## Static permittivity, volume per atom and refractive index of crystals that contain oxygen

Each of the 9 crystals that contain oxygen in this table has its static permittivity, volume per atom and refractive index given, calculated with PBEsol in VASP.

```
crystal            static relative permittivity  volume per atom (Å³)  long-wavelength refractive index
NaLi3Al4O8 (C2)                            6.36                11.074                               1.7
Ca2CdO3 (P-3m1)                           15.87                13.366                               2.1
NaLi2N3O6 (Imm2)                          10.87                11.161                               1.6
Li4H8BrCl3O4 (Pm)                          9.66                11.112                               1.7
SiC2O6 (C2)                                6.65                 8.598                               1.8
SiO2 (Pna2_1)                              3.93                15.209                               1.5
RbKTc2O8 (I-4)                             5.78                17.656                               1.7
Ba2SrWO6 (R-3)                            31.48                15.603                               2.1
ThSiO4 (I4_1/amd)                         12.61                13.375                               1.9
```

No clear link between the refractive index and the volume per atom shows up in these rows.